The following values of elastic constant C33 and transverse speed of sound were computed for 10 crystals that contain molybdenum. All calculations were performed with SevenNet-l3i5 in SevenNet.

```
crystal     structure  C33 (GPa)  transverse speed of sound (km/s)
NbMoN2          P-6m2     605.25                               3.1
ReMoO6         P4/mmm     520.48                               4.4
Mo2AlC          P-6m2     408.86                               3.2
Ti3Co8Mo          R3m     335.11                               3.1
MoTeO6           P4mm     315.52                               4.6
VMoC             P3m1     307.15                               3.1
AgMo          WC type     285.15                               1.9
Nb3AlPtMo3         R3     284.17                               2.7
Co2NiMoSi8        R3m     239.18                               2.5
SrCaWMoO8         I-4      96.31                               2.3
```

The highest elastic constant C33 in the table is found for NbMoN2, at 605.25 GPa, and the lowest elastic constant C33 for SrCaWMoO8, at 96.31 GPa. If the crystals are compared pairwise, the one with the higher transverse speed of sound mostly also has the higher elastic constant C33. Exceptions do occur. For MoTeO6, a transverse speed of sound of 4.6 km/s is found together with an elastic constant C33 of 315.52 GPa, and for NbMoN2, a transverse speed of sound of 3.1 km/s together with an elastic constant C33 of 605.25 GPa. Thus MoTeO6 has the higher transverse speed of sound, but its elastic constant C33 is lower.